### Band gap and mean nearest-neighbour distance, calculated for films that contain gallium

This table holds calculated band gap and mean nearest-neighbour distance for 17 films that contain gallium. The method was PBE, and the program was CP2K.

```
crystal           crystal structure                     film  band gap (eV)  mean nearest-neighbour distance (Å)
NbGaO4(100)                    Cmmm                   13.1 Å          1.116                               1.8933
AlGa2InO6(100)                    –  12 Å, In at the surface          2.192                               1.8845
Al2GaBiO6(0001)                   –   9 Å, Bi at the surface          3.675                               1.9145
GaInAs2(11-20)                  R3m                    6.2 Å          0.503                               2.5393
AlGaAu(111)                       –   7 Å, Al at the surface          0.000                               2.6255
Ga2Au(111)                        –   7 Å, Ga at the surface          0.000                               2.6736
YGa2(11-20)                       –  13 Å, Ga at the surface          0.000                               2.7116
GaInAu(111)                       –   7 Å, In at the surface          0.000                               2.7214
Ga3As2P(010)                   Imm2                   11.8 Å          1.034                               2.4214
GaInSbP(11-20)                  R3m                    4.3 Å          1.555                               2.4866
TiAl3Ga(001)                      –  10 Å, Ga at the surface          0.000                               2.7081
Ga2In3P5(110)                     –  10 Å, Ga at the surface          0.000                               2.6042
Al7Ga2Pt6(10-10)                  –  11 Å, Ga at the surface          0.000                               2.4868
GaInAsP(11-20)                  R3m                    4.1 Å          1.802                               2.4237
LaGa2(11-20)                 P6/mmm                   10.7 Å          0.000                               2.8011
LaGaSi(11-20)                     –   8 Å, Si at the surface          0.000                               2.7300
Ti2Al3Ga(001)                     –  12 Å, Ga at the surface          0.000                               2.7176
```

LaGa2(11-20) has the largest mean nearest-neighbour distance in the table, 2.8011 Å. The smallest belongs to AlGa2InO6(100), with 1.8845 Å. As a rule, though not in every case, the crystals with a larger band gap have a smaller mean nearest-neighbour distance. The tendency fails for GaInSbP(11-20) and Ga3As2P(010): band gap 1.555 eV against 1.034 eV, mean nearest-neighbour distance 2.4866 Å against 2.4214 Å. The crystal with the larger band gap, GaInSbP(11-20), has the larger mean nearest-neighbour distance.